### Results for crystals of space group P-6m2: maximum zone-centre phonon frequency without LO shift and volume per atom

For 16 crystals of space group P-6m2, the table lists maximum zone-centre phonon frequency without LO shift and volume per atom. These are calculated values, obtained with PBEsol in the unnamed code. Just to be clear, the mean atomic masses are not computed results but are simply derived from the formulae.

```
crystal     max. phonon at Γ, no LO shift (cm⁻¹)  mean atomic mass (u)  volume per atom (Å³)
AgAu2Sn                                      167                 155.1                21.143
TiTaAg2                                      220                 111.1                16.772
NiAg3                                        230                  95.6                15.141
Sr2NiCuAs2                                   234                  74.6                21.316
TaAlW                                        248                 130.6                16.521
InBiS2                                       271                  97.0                27.858
InSbS2                                       278                  75.2                25.321
Al3In                                        295                  48.9                18.749
InAsS2                                       321                  63.5                21.834
TaNi6Si4                                     459                  58.7                11.657
W3MoN4                                       586                  87.9                10.025
Ti4AlSiN2                                    613                  34.3                12.444
Zr3MoN4                                      616                  53.2                11.228
Ti2Ta2VN5                                    646                  57.9                 9.775
HfTiWC                                       646                 105.6                14.640
HfSiO4                                      1169                  45.1                22.993
```

The maximum zone-centre phonon frequency without LO shift is highest for HfSiO4, at 1169 cm⁻¹, and lowest for AgAu2Sn, at 167 cm⁻¹. If you compare two crystals, the one with the higher mean atomic mass usually has the lower maximum zone-centre phonon frequency without LO shift. HfTiWC has a higher mean atomic mass than Al3In (105.6 u against 48.9 u), but its maximum zone-centre phonon frequency without LO shift, 646 cm⁻¹, is higher than that of Al3In, 295 cm⁻¹.

The calculations don't establish that all of these crystals can be made. Some are purely hypothetical.